# Results for crystals of three elements: density and mean nearest-neighbour distance

For 10 crystals of three elements, the density and mean nearest-neighbour distance were calculated with PBEsol using VASP, and the results are given below. The column for mean atomic mass is derived from the formula alone.

```
crystal    structure  density (g/cm³)  mean nearest-neighbour distance (Å)  mean atomic mass (u)
TiSO5           Pnma             2.76                                1.561                  22.8
MnFe6Co         R-3m             8.59                                2.412                  56.1
Ga5In3As8         Pm             5.44                                2.484                  80.8
Cd3AsP         P-6m2             5.87                                2.577                  88.6
LaNbSe4        P-4m2             6.06                                2.751                  91.3
GaPd5As       P4/mmm            10.63                                2.554                  96.7
Cd3Te2Se        C2/m             7.29                                2.885                 111.9
Cd3HgTe4       P-43m             6.34                                2.813                 131.0
BaPtAs         P2_13             8.92                                2.719                 135.8
TaNbBi2           Pc            12.85                                2.847                 173.0
```

The mean nearest-neighbour distance ranges from 1.561 Å for TiSO5 to 2.885 Å for Cd3Te2Se. In this table, mean atomic mass and mean nearest-neighbour distance tend to rise together. Against this tendency, BaPtAs combines a higher mean atomic mass than Cd3Te2Se (135.8 u against 111.9 u) with a mean nearest-neighbour distance that is smaller (2.719 Å against 2.885 Å).